**Computed maximum gap near the Fermi level and substitution energy for a set of cobalt-doped crystals**

Listed in the table are the maximum gap near the Fermi level and substitution energy of 12 cobalt-doped crystals, computed with r2SCAN using the VASP code.

```
crystal,crystal structure,defect,max. gap near the Fermi level (eV),substitution energy (eV)
Ba6Ni5O15,R32,"Co-doped, cell of 26 atoms",0.61,-0.45
Cs4AgAu3O4,Fmm2,"Co-doped, cell of 36 atoms",0.91,-0.08
YCuO2,R-3m,"Co-doped, cell of 28 atoms",2.31,0.25
MgTiNi2Sb2,I-42d,"Co-doped, cell of 24 atoms",0.47,0.66
ZnS,P6_3mc,"Co-doped, cell of 32 atoms",1.65,1.04
Zr2InPd2Sb,I-42d,"Co-doped, cell of 24 atoms",0.62,1.17
BiFeO3,R3c,"Co-doped, cell of 30 atoms",0.58,1.52
Si13Sn,R3,"Co-doped, cell of 28 atoms",0.34,1.83
ZnGa2O4,spinel,"Co-doped, cell of 28 atoms",2.28,1.90
Mg2AlIN2,I-4m2,"Co-doped, cell of 30 atoms",1.55,2.55
GaInO3,P6_3/mmc,"Co-doped, cell of 40 atoms",0.61,2.97
Mg2Al3GaO8,R-3m,"Co-doped, cell of 28 atoms",2.39,5.05
```

In this table the substitution energy and the maximum gap near the Fermi level show no clear relation to each other. At one end of the range is Co-doped Mg2Al3GaO8, whose maximum gap near the Fermi level is largest in the table at 2.39 eV, and at the other end is Co-doped Si13Sn, whose maximum gap near the Fermi level is smallest, at 0.34 eV. If we separate out the 3 crystals that contain gallium, their maximum gap near the Fermi level averages 1.76 eV, against 1.00 eV for the others.